In this table you will find 11 point defects in crystals that contain molybdenum. I computed their defect formation energy and maximum gap near the Fermi level with PBE+D3(BJ), running GPAW.

| crystal | crystal structure | defect | defect formation energy (eV) | max. gap near the Fermi level (eV) |
|---|---|---|---|---|
| WMoS4 | R3m | W-on-Mo antisite, cell of 24 atoms | 0.1 | 0.81 |
| W3MoSe7S | P3m1 | S-on-Se antisite (site 7 of 7), cell of 36 atoms | -0.5 | 0.76 |
| W3MoSe8 | P-6m2 | Se vacancy (site 2 of 4), cell of 35 atoms | 3.2 | 0.68 |
| WMoTe2Se2 | P3m1 | Te-on-Se antisite (next to 3 Mo), cell of 24 atoms | 0.6 | 0.58 |
| WMoSeS3 | Cm | Se vacancy, cell of 35 atoms | 2.7 | 0.36 |
| WMoSe3S | Cm | Se interstitial, cell of 25 atoms | 3.2 | 0.31 |
| W2Mo2Se7S | P3m1 | S interstitial, cell of 37 atoms | 1.5 | 0.30 |
| WMoSe4 | P-6m2 | Mo vacancy, −1.6% biaxial strain in the (0001) plane, cell of 23 atoms | 5.2 | 0.28 |
| WMoTeSe3 | P3m1 | Se vacancy (site 2 of 3), cell of 23 atoms | 3.5 | 0.28 |
| MoTeSe | P-6m2 | Se-on-Mo antisite (next to 6 Se), cell of 24 atoms | 4.3 | 0.26 |
| WMoTeS3 | P3m1 | S vacancy (site 5 of 6), cell of 35 atoms | 3.5 | 0.25 |

Of the crystals in the table, the W-on-Mo antisite in WMoS4 has the largest maximum gap near the Fermi level (0.81 eV) and the S vacancy in WMoTeS3 the smallest (0.25 eV). As a rough rule, the larger the maximum gap near the Fermi level, the lower the defect formation energy, with some exceptions.

Not every pair fits. For the Se vacancy in W3MoSe8 and the S interstitial in W2Mo2Se7S the maximum gap near the Fermi level is 0.68 eV and 0.30 eV, the defect formation energy 3.2 eV and 1.5 eV, so the Se vacancy in W3MoSe8 has the higher defect formation energy in spite of its larger maximum gap near the Fermi level. The Mo vacancy in WMoSe4 and the S vacancy in WMoTeS3 break the tendency too. I get a larger maximum gap near the Fermi level for the Mo vacancy in WMoSe4 (0.28 eV, compared with 0.25 eV for the S vacancy in WMoTeS3), but the defect formation energy of the Mo vacancy in WMoSe4 is higher, at 5.2 eV compared with 3.5 eV.